## Calculated maximum zone-centre phonon frequency without LO shift and minimum optical phonon frequency of crystals of three elements

Listed here are the maximum zone-centre phonon frequency without LO shift and minimum optical phonon frequency of 16 crystals of three elements, as obtained from MACE-MPA-0 calculations run in MACE 0.3.16. The mean atomic mass is given by the formula of each crystal and was not computed.

| crystal | structure | max. phonon at Γ, no LO shift (cm⁻¹) | min. optical phonon at Γ (cm⁻¹) | mean atomic mass (u) |
|---|---|---|---|---|
| La2Cd3Pt3 | Amm2 | 136.71 | 49.80 | 150 |
| NiAu2Sn | Heusler | 128.02 | 73.36 | 143 |
| NaBiTe2 | I4_1/amd | 129.40 | -59.90 | 122 |
| ZnHgSe2 | Pna2_1 | 194.86 | 27.00 | 106 |
| LaAuS2 | Pnnm | 329.23 | 43.54 | 100 |
| Cu3Te2Se | P-6m2 | 224.71 | -58.77 | 87 |
| GaIn3P4 | Cm | 330.80 | 58.46 | 67 |
| Ni2RuSi | Heusler | 213.49 | 143.45 | 62 |
| Ca4SnAs | I4mm | 212.21 | 66.09 | 59 |
| Zn3CdS4 | P3m1 | 317.61 | 40.00 | 55 |
| RuMo2Si6 | P-3m1 | 378.02 | 87.55 | 51 |
| Zn3SnO4 | P4/mmm | 498.50 | -271.04 | 47 |
| Mn2AlB | Pmn2_1 | 596.19 | 108.01 | 37 |
| B3BiO6 | C2 | 1375.73 | 120.25 | 34 |
| ScGaO3 | R3m | 660.05 | 60.67 | 33 |
| SiCO4 | P321 | 1307.63 | -328.90 | 17 |

The maximum zone-centre phonon frequency without LO shift ranges from 128.02 cm⁻¹ for NiAu2Sn to 1375.73 cm⁻¹ for B3BiO6. If one sorts the crystals by maximum zone-centre phonon frequency without LO shift, the mean atomic mass mostly moves the other way: a higher maximum zone-centre phonon frequency without LO shift tends to come with a lower mean atomic mass.

One exception is LaAuS2. Its maximum zone-centre phonon frequency without LO shift is higher than that of Ca4SnAs (329.23 cm⁻¹ against 212.21 cm⁻¹), and still its mean atomic mass, at 100 u, is higher than that of Ca4SnAs, at 59 u. Averaged over the 4 crystals that contain oxygen, the maximum zone-centre phonon frequency without LO shift is 960.48 cm⁻¹. The remaining crystals give a mean of 265.94 cm⁻¹. In the phonon table, a negative frequency stands for an imaginary one. An imaginary frequency means that the structure is not stable in this form.